Worked example: density of states near the Fermi level and work function of films with (100) faces

Here we look at 9 films with (100) faces. Their density of states near the Fermi level and work function were calculated with r2SCAN, using VASP, and are collected in the table. The atomic positions and cell shapes come from an earlier relaxation with PBEsol.

```
crystal	crystal structure	film	DOS within 0.2 eV of the Fermi level (states/eV per atom)	work function (eV)
LiZr(100)	P4/nmm	4.5 Å	0.974	3.3
YCo2Ge2(100)	I4/mmm	3.9 Å	0.894	4.3
Hf3Ge2(100)	P4/mbm	10.6 Å	0.736	3.9
Ru3SbP2(100)	–	8 Å, Sb at the surface	0.635	4.4
YAlSi(100)	Cmcm	4.0 Å	0.456	3.5
LaCu2Si2(100)	I4/mmm	8.2 Å	0.444	3.9
NiSi2P3(100)	Imm2	10.5 Å	0.417	5.4
Pd2SiGe(100)	Pmn2_1	6.9 Å	0.335	4.5
InAu2Sb(100)	Pmmn	6.5 Å	0.302	4.6
```

On the whole, the work function decreases as the density of states near the Fermi level increases. A case that runs against it is YCo2Ge2(100), whose density of states near the Fermi level of 0.894 states/eV per atom exceeds the 0.456 states/eV per atom of YAlSi(100), while its work function of 4.3 eV is larger than the value for YAlSi(100), 3.5 eV.

Likewise, Ru3SbP2(100) and LaCu2Si2(100) do not follow the tendency. For Ru3SbP2(100) we find a density of states near the Fermi level of 0.635 states/eV per atom and a work function of 4.4 eV, for LaCu2Si2(100) a density of states near the Fermi level of 0.444 states/eV per atom and a work function of 3.9 eV. So Ru3SbP2(100) has the higher density of states near the Fermi level, while its work function is larger. Of the crystals in the table, LiZr(100) has the highest density of states near the Fermi level, 0.974 states/eV per atom, and InAu2Sb(100) the lowest, 0.302 states/eV per atom.